Calculations with LAK, run in VASP, supply the volume per atom and minimum direct gap of the 10 crystals of space group P3m1 that contain selenium in the table. The mean atomic mass does not come from the calculations but follows directly from the formula.

```
crystal     volume per atom (Å³)  minimum direct gap (eV)  mean atomic mass (u)
Mg2SeS                    24.543                    3.861                 39.91
Mg3ZnSe2S2                23.923                    3.004                 45.04
Zn2SeS                    22.024                    2.330                 60.45
Zn3CdSe2S2                23.583                    2.061                 66.33
Zn3HgSe2S2                23.720                    1.365                 77.35
ZnCd3Se2S2                26.846                    1.351                 78.08
Cd2SeS                    28.448                    1.382                 83.96
Cd2TeSe                   33.888                    0.739                107.85
ZnPb3Se2S2                33.266                    1.924                113.63
Pb2TeSe                   42.996                    1.702                155.24
```

Crystals with a higher mean atomic mass tend to have a larger volume per atom as well. Zn3CdSe2S2 and Mg2SeS run against this trend: Zn3CdSe2S2 has the higher mean atomic mass (66.33 u against 39.91 u), yet its volume per atom is smaller, 23.583 Å³ against 24.543 Å³.

A mean volume per atom of 25.560 Å³ characterizes the 6 crystals that contain zinc, while the remaining crystals average 32.469 Å³. Of all entries, Pb2TeSe shows the largest volume per atom (42.996 Å³), while Zn2SeS shows the smallest (22.024 Å³).